Computed density and volume per atom for crystals that contain sulfur

This memo covers 13 crystals that contain sulfur. Their density and volume per atom come from PBEsol calculations run in SIESTA 5.4.2 and are given in the table that follows. Note for newcomers: the mean atomic mass column comes from the chemical formula, not from the calculations. Keep in mind that these calculations say nothing about whether every crystal listed can actually be made. Some are known only on paper.

| crystal | density (g/cm³) | mean atomic mass (u) | volume per atom (Å³) |
|---|---|---|---|
| Ta3S2O2 (Pm) | 9.3 | 91.28 | 16.2 |
| LuTaS2 (P-6m2) | 8.6 | 105.01 | 20.2 |
| SnPbSeS (P2_1/m) | 6.9 | 109.24 | 26.4 |
| V2SeS (P-6m2) | 6.2 | 53.23 | 14.2 |
| Cu2SeS (P3m1) | 5.5 | 59.53 | 17.9 |
| ZnCdSeS (P-4m2) | 5.0 | 72.21 | 23.8 |
| Sn2TeS3 (R-3m) | 4.9 | 76.87 | 26.1 |
| AlCuSO (R3m) | 4.7 | 34.65 | 12.2 |
| ScInCu2S4 (I-4) | 4.1 | 51.89 | 20.8 |
| TiSO (Cmmm) | 3.8 | 31.98 | 14.0 |
| K2TiSb2S6 (P-3) | 3.3 | 51.09 | 25.3 |
| Na2V2S3O3 (R3m) | 3.3 | 29.20 | 14.5 |
| CaMgCuS3 (P-6) | 3.0 | 37.35 | 20.4 |

- The density spans a range from 3.0 g/cm³ for CaMgCuS3 up to 9.3 g/cm³ for Ta3S2O2.
- In most rows, a higher density is paired with a higher mean atomic mass. Treat this as a tendency, not a rule.
- A counterexample: V2SeS (density 6.2 g/cm³, mean atomic mass 53.23 u) and Sn2TeS3 (density 4.9 g/cm³, mean atomic mass 76.87 u). The density of V2SeS is higher, yet its mean atomic mass is lower.
- The heavier atoms of Sn2TeS3 would by themselves raise its density relative to V2SeS. This is outweighed by the room they take up: 26.1 Å³ per atom for Sn2TeS3, 14.2 Å³ for V2SeS. That is why Sn2TeS3 ends up less dense.